The table below lists the mean nearest-neighbour distance and surface energy of 16 films that contain copper, as calculated with SevenNet-0 in SevenNet.

| crystal | crystal structure | film | mean nearest-neighbour distance (Å) | surface energy (J/m²) |
|---|---|---|---|---|
| CuAuSn2(11-20) | P-3m1 | 8.5 Å | 2.6792 | 0.501 |
| CuRh(11-20) | WC type | 8.0 Å | 2.5267 | 1.820 |
| CuS2(100) | Pnnm | 4.7 Å | 2.1109 | 0.281 |
| Sr2ZnCu2S2O2(100) | I4/mmm | 7.9 Å | 2.2520 | 0.609 |
| Cu3Se2(100) | P-42_1m | 9.6 Å | 2.3780 | 0.777 |
| CoNi2Cu(110) | Pmm2 | 6.0 Å | 2.4347 | 1.648 |
| Al4CuRu(100) | P4/nmm | 6.2 Å | 2.4682 | 1.119 |
| Cu3AgPt(11-20) | R3m | 4.1 Å | 2.5248 | 1.422 |
| TiAlCoCu(110) | P4mm | 9.9 Å | 2.4752 | 1.407 |
| CuI(10-10) | wurtzite | 10.9 Å | 2.5680 | 0.111 |
| CoNiCu2(100) | I-4m2 | 5.3 Å | 2.4532 | 1.681 |
| GaCuO2(10-10) | R-3m | 4.3 Å | 1.8613 | 1.489 |
| CuAgCl2(11-20) | P3m1 | 5.9 Å | 2.3180 | 0.025 |
| CoCu4(100) | C2/m | 14.6 Å | 2.4869 | 1.500 |
| TlCu2Te2(101) | I4/mmm | 3.9 Å | 2.6425 | 0.180 |
| NiCu3(11-20) | R-3m | 3.7 Å | 2.4234 | 1.708 |

Knowing the surface energy of a crystal in this table tells us little about its mean nearest-neighbour distance.